Here you will find 17 films with (10-10) faces, each with its surface energy and net spin moment per atom as calculated in the unnamed code at the PBEsol level.

```
crystal            crystal structure    film  surface energy (J/m²)  net moment per atom (μB)
K2RhF6(10-10)                  P-3m1  14.8 Å                    0.2                       0.1
InNi3(10-10)                P6_3/mmc   9.1 Å                    1.5                       0.2
Cr2GaC(10-10)               P6_3/mmc  12.3 Å                    2.8                       0.3
Ba2TiMnSe6(10-10)              P-3m1  12.0 Å                    0.3                       0.3
MnAl2Si(10-10)              P6_3/mmc   6.9 Å                    2.4                       0.3
Al2Co3Cu3(10-10)                R-3m   3.5 Å                    2.2                       0.3
Mn2ZnO6(10-10)                 P-31m  12.4 Å                    0.3                       0.4
CrAg2O2(10-10)                 P-3m1  10.1 Å                    1.1                       0.5
ZrMn2(10-10)                P6_3/mmc   8.4 Å                    2.6                       0.6
HfMnGe(10-10)                  P-62m  11.3 Å                    2.4                       0.7
Ni(10-10)                        hcp   4.2 Å                    2.4                       0.7
Co3Ni2Ir(10-10)                P-3m1   8.8 Å                    2.6                       1.1
CrFe2(10-10)                   P-3m1   6.9 Å                    3.4                       1.3
FeCo8Ni3(10-10)                P-31m   3.7 Å                    2.9                       1.6
Fe2Co3Ge(10-10)                P-3m1   3.4 Å                    2.5                       1.7
Co(10-10)                        hcp   6.4 Å                    2.7                       1.7
FeNi(10-10)                     R-3m   4.3 Å                    2.6                       1.8
```

A higher surface energy tends to come with a larger net spin moment per atom in this table. Cr2GaC(10-10) does not fit this tendency. Its surface energy is higher than that of HfMnGe(10-10) (2.8 J/m² against 2.4 J/m²), yet its net spin moment per atom is smaller (0.3 μB against 0.7 μB). The 4 crystals that contain iron have a mean net spin moment per atom of 1.6 μB, the others one of 0.6 μB.